Crystals of space group P-3m1: minimum direct gaps

The following table reports calculated minimum direct gaps for 7 crystals of space group P-3m1. The calculations were made with RPBE, and Elk was used throughout. These calculations start from structures that had been relaxed with PBEsol. Unlike the other columns, the mean atomic mass requires no calculation, being fixed by the formula.

| crystal | minimum direct gap (eV) | mean atomic mass (u) |
|---|---|---|
| ScF3 | 5.817 | 25.49 |
| LuF3 | 7.340 | 57.99 |
| AlGaCu2O4 | 2.196 | 35.97 |
| SiGe | 0.198 | 50.36 |
| YF3 | 7.941 | 36.48 |
| AlGaAg2O4 | 2.364 | 47.06 |
| InF3 | 3.856 | 42.95 |

- Of the crystals in the table, YF3 has the largest minimum direct gap, at 7.941 eV, and SiGe the smallest, at 0.198 eV.
- Comparison of the mean atomic mass with the minimum direct gap reveals no consistent tendency in either direction.
- A mean minimum direct gap of 6.239 eV is found for the 4 crystals that contain fluorine, and one of 1.586 eV for all other crystals in the table.